The volume per atom, elastic constant C44 and formation energy of 15 crystals of three elements were calculated with MACE 0.3.16 at the MACE-MPA-0 level and are collected in the table.

```
crystal            volume per atom (Å³)  C44 (GPa)  formation energy (eV/atom)
CuAu2Sn3 (P-6m2)                  22.38      20.00                      -0.132
Fe3ReN (Pm-3m)                    10.60     105.82                       0.114
HfCo2Cu (P3m1)                    13.91      27.08                       0.267
In2Ni2Au (P3m1)                   17.50      37.19                      -0.164
TiCrC2 (R-3m)                      8.91     198.12                      -0.468
CdPbS2 (P4/mmm)                   24.06      19.72                      -0.464
Hg2AsBr (R-3m)                    26.85       4.77                      -0.084
Li6NiCl8 (Fm-3m)                  18.16      20.39                      -1.671
GaSbO4 (P3_121)                   16.10      15.21                      -1.566
AlInO3 (R-3c)                     10.25      77.74                      -2.352
TiTaNb2 (P4mm)                    17.95       6.83                       0.038
Li2LaSn (Heusler)                 21.46      33.01                      -0.486
Ti3AlRh4 (Im-3m)                  14.56      64.24                      -0.835
NbV3C4 (P4/mmm)                    9.68     148.04                      -0.414
MnPtAs (P4_2/mmc)                 18.38      23.65                      -0.216
```

Crystals with a higher elastic constant C44 tend to have a smaller volume per atom. The tendency does not hold for Li2LaSn against GaSbO4: the elastic constant C44 is higher for Li2LaSn (33.01 GPa against 15.21 GPa), whereas its volume per atom is larger (21.46 Å³ against 16.10 Å³).